Crystals of four elements: calculated band gap, bulk modulus and refractive index

The table lists the band gap, bulk modulus and refractive index of 7 crystals of four elements, as calculated with r2SCAN in the unnamed plane-wave code.

```
crystal            band gap (eV)  bulk modulus (GPa)  long-wavelength refractive index
GaAg2BSe4 (I-4)            1.335                  67                              2.82
MgGa2Te2Se2 (C2)           1.991                  34                              2.60
Y2Au2SO3 (Pm)              2.672                  73                              2.33
CaMg2Hg3O6 (C2/m)          2.559                  95                              2.12
Ca2ScBiO6 (R-3)            2.876                 130                              2.09
K2TaSbO6 (Fm-3m)           3.358                 192                              2.05
K2NaSbS4 (I-42m)           2.662                  20                              1.97
```

On the whole, a higher bulk modulus goes together with a larger band gap in this table. The tendency does not hold for every pair. For GaAg2BSe4, the bulk modulus is higher than for K2NaSbS4 (67 GPa and 20 GPa), but the band gap is smaller (1.335 eV and 2.662 eV). Of all crystals listed, K2TaSbO6 has the highest bulk modulus (192 GPa), while K2NaSbS4 has the lowest (20 GPa). The 4 crystals that contain oxygen have a mean bulk modulus of 122 GPa, while the others have a mean of 40 GPa.